A look at density and volume per atom across crystals that contain phosphorus

We calculated density and volume per atom for 20 crystals that contain phosphorus with PET-MAD-S 1.6, using UPET 0.3.1, and put the results in the table below. The mean atomic mass follows directly from the chemical formula, so no calculation was needed for it.

| crystal | density (g/cm³) | volume per atom (Å³) | mean atomic mass (u) |
|---|---|---|---|
| BP (NiAs type) | 3.4 | 10.26 | 20.9 |
| GaB3P2N2 (Amm2) | 3.8 | 10.41 | 24.0 |
| Mg2PCl (P-6m2) | 2.1 | 22.84 | 28.8 |
| Al6AsP5 (Pmm2) | 2.6 | 20.89 | 32.6 |
| ZnSiP2 (P-4m2) | 3.4 | 18.91 | 38.9 |
| Al2AsP (Cm) | 3.1 | 21.69 | 40.0 |
| AlBSbP (P3m1) | 4.1 | 19.52 | 47.6 |
| Al7Ga2As6P3 (Cm) | 3.6 | 22.06 | 48.4 |
| Al8Sb3As3P2 (P3m1) | 3.7 | 24.65 | 54.2 |
| Ga3AsPN (P3m1) | 5.1 | 17.95 | 54.8 |
| CaZn2AsP (P2/m) | 4.3 | 21.58 | 55.3 |
| Ga4As2PN (Pm) | 5.2 | 19.03 | 59.2 |
| Al2Ga4SbAs3P2 (Cm) | 4.5 | 22.94 | 61.8 |
| Nb4AsP3 (Cm) | 6.8 | 16.37 | 67.4 |
| Ga5SbAs2P2 (Imm2) | 5.0 | 22.85 | 68.2 |
| GaIn5P6 (P3m1) | 4.6 | 24.81 | 69.1 |
| Ga3InAs3P (Amm2) | 5.1 | 23.57 | 72.5 |
| In3SbP2 (P3m1) | 5.1 | 28.57 | 88.0 |
| Ba4P2O (Cmce) | 4.7 | 31.85 | 89.6 |
| Hg2PCl (P3m1) | 6.8 | 28.41 | 116.9 |

In most cases, a crystal with a larger volume per atom also has a higher mean atomic mass. It doesn't hold for Mg2PCl compared with Nb4AsP3. Its volume per atom is larger (22.84 Å³ against 16.37 Å³), yet its mean atomic mass, at 28.8 u, is lower than that of Nb4AsP3, at 67.4 u.